# Calculated band gaps for crystals of space group R-3m that contain arsenic

For 6 crystals of space group R-3m that contain arsenic, band gaps were computed with PBEsol, using SIESTA, and are collected below. The geometries used here come from an earlier relaxation with r2SCAN. The mean atomic mass follows from the formula alone and is not an output of the runs.

```
crystal    band gap (eV)  mean atomic mass (u)
Sc2AsTe              0.0                  73.1
BaHfAs2              0.0                 116.4
K3Ag3As2             1.2                  73.8
Rb3Ag3As2            1.4                  91.2
Na3Ag3As2            0.3                  67.8
K4CdAs2              0.6                  59.8
```

Plotted against each other, band gap and mean atomic mass scatter without a clear trend in this set.